Degree of spin polarisation near the Fermi level and volume per atom of crystals that contain iron

The table below lists the degree of spin polarisation near the Fermi level and volume per atom of 18 crystals that contain iron, as calculated with PBEsol in Quantum ESPRESSO.

| crystal | structure | degree of spin polarisation (%) | volume per atom (Å³) |
|---|---|---|---|
| MnFe | CsCl type | 45 | 10.671 |
| FeNi3 | I4/mmm | 68 | 10.591 |
| FeCo3 | Cmmm | 65 | 10.632 |
| ScFeO3 | P4mm | 10 | 12.008 |
| KLaTaFeO6 | F-43m | 7 | 12.342 |
| Fe2CoNi4Pd | Pmmm | 53 | 11.191 |
| FePd | P4/mmm | 57 | 13.234 |
| Fe2CoGe | F-43m | 19 | 11.166 |
| FeCo3 | R-3m | 60 | 10.584 |
| MgFeO2 | P4/mmm | 58 | 9.805 |
| MnFe2Co2 | Fmm2 | 4 | 10.851 |
| Fe2Co4GePb | P4/mmm | 38 | 12.259 |
| FeNiPdPt | P2/m | 62 | 13.042 |
| TiFeSb | half-Heusler | 66 | 16.880 |
| Ca2VFeO6 | P4/mmm | 45 | 10.425 |
| FeCoPd | Imm2 | 74 | 12.336 |
| MgFeO3 | R-3 | 100 | 9.406 |
| AlFe3C | Pm-3m | 54 | 10.189 |

The values of the degree of spin polarisation near the Fermi level and of the volume per atom show no evident relation to each other in this table. MgFeO3 is found to have the highest degree of spin polarisation near the Fermi level in the table (100 %), while MnFe2Co2 has the lowest (4 %). FeCo3 (Cmmm) (degree of spin polarisation near the Fermi level 65 %, volume per atom 10.632 Å³) and TiFeSb (degree of spin polarisation near the Fermi level 66 %, volume per atom 16.880 Å³) agree closely in the first property but not in the second.